Density of states near the Fermi level and maximum atomic spin moment of films that contain cobalt

Here the density of states near the Fermi level and maximum atomic spin moment of 17 films that contain cobalt are shown. Each value was calculated in SIESTA 5.4.2, with optB88-vdW as the method. The structures were not relaxed in these calculations. They had already been relaxed with PBEsol.

```
crystal,crystal structure,film,DOS within 0.2 eV of the Fermi level (states/eV per atom),max. spin moment of an atom (μB)
Co2B(101),I4/mcm,4.8 Å,1.23,1.127
CoRu(001),–,"12 Å, Ru at the surface",1.49,1.190
MnFeCo4(001),–,"8 Å, Mn at the surface",1.16,3.269
CoPdGe(100),P4/nmm,5.4 Å,1.04,0.926
CrCo2Si(110),Heusler,3.9 Å,1.18,2.373
FeCo2(001),–,"8 Å, Fe at the surface",1.04,2.757
Co4NiPt2(100),C2/m,8.5 Å,1.27,1.914
CoRuSi2(100),P2_1,4.6 Å,0.93,0.000
AlCo3Ru2(001),–,"12 Å, Al at the surface",1.37,1.006
CdCoIrSi(110),P4mm,8.0 Å,0.70,0.668
CoNi2(0001),–,"12 Å, Ni at the surface",1.28,1.666
MnCo3Ru2(001),–,"12 Å, Mn at the surface",1.45,3.252
FeCo4Ru(001),–,"8 Å, Ru at the surface",1.19,2.287
CoNiPt(0001),–,"12 Å, Pt at the surface",1.13,1.751
CoNiCu(100),Imm2,4.9 Å,1.35,1.809
CoNi2Cu2(110),I4/mmm,7.0 Å,0.94,1.821
CoPd(100),Pmmn,4.0 Å,1.31,2.052
```

- The highest density of states near the Fermi level in the table is found for CoRu(001) (1.49 states/eV per atom), and the lowest density of states near the Fermi level for CdCoIrSi(110) (0.70 states/eV per atom).
- If the maximum atomic spin moment and the density of states near the Fermi level of the crystals are compared, no clear pattern is found.
- If only the 3 crystals that contain silicon are considered, a mean density of states near the Fermi level of 0.94 states/eV per atom is obtained, compared with 1.23 states/eV per atom for the remaining crystals.
- If CoNiCu(100) is compared with CoNi2Cu2(110), almost equal values of maximum atomic spin moment are found, 1.809 μB and 1.821 μB. The density of states near the Fermi level is clearly different, though: 1.35 states/eV per atom and 0.94 states/eV per atom.